# The lattice parameter a and density of crystals of space group Fm-3m that contain sodium

None of the numbers below were measured. The lattice parameter a and density of these 7 crystals of space group Fm-3m that contain sodium were calculated with PBEsol in VASP. Mean atomic masses need no calculations of this kind, since the formula fixes them.

```
crystal      a (Å)  mean atomic mass (u)  density (g/cm³)
K3Na         9.879                 35.07              1.0
NaMoH6       7.886                 15.62              1.7
Na3Ga        7.526                 34.67              2.2
Na3AsF6      8.387                 25.79              2.9
Cs2NaScCl6  10.422                 54.65              3.2
Na2GaTlF6    8.842                 43.41              4.2
NaHg3        7.194                156.19             11.1
```

No crystal in the table exceeds the lattice parameter a of Cs2NaScCl6, at 10.422 Å, and none falls below that of NaHg3, at 7.194 Å. In this table, lattice parameter a and density show no clear connection.